We report here the minimum direct gaps of 10 crystals of three elements, as calculated at the LDA level in FLEUR. The structures were not relaxed in this step but had already been optimised with rVV10. Unlike the other columns, the mean atomic mass is obtained from the formula rather than from the calculations.

```
crystal          minimum direct gap (eV)  mean atomic mass (u)
GeSb2Te4 (R-3m)                      0.3                   118
CrMoS4 (P-6m2)                       0.7                    46
Mo2TeS3 (P3m1)                       0.8                    69
WMoTe4 (P-3m1)                       0.8                   132
Sn2SeS (Pmn2_1)                      0.9                    87
WTeSe (P-3m1)                        1.2                   130
WMoSe4 (P-6m2)                       1.2                    99
CdSnO2 (P4mm)                        1.2                    66
ZnPbTe2 (P3m1)                       1.3                   132
SnPbO2 (P4mm)                        1.9                    89
```

The largest minimum direct gap in the table is that of SnPbO2 (1.9 eV), and the smallest is that of GeSb2Te4 (0.3 eV). The data show no consistent trend linking the mean atomic mass to the minimum direct gap. Of the crystals in the table, 3 contain tin. Their mean minimum direct gap is 1.3 eV, whereas the remaining crystals average 0.9 eV.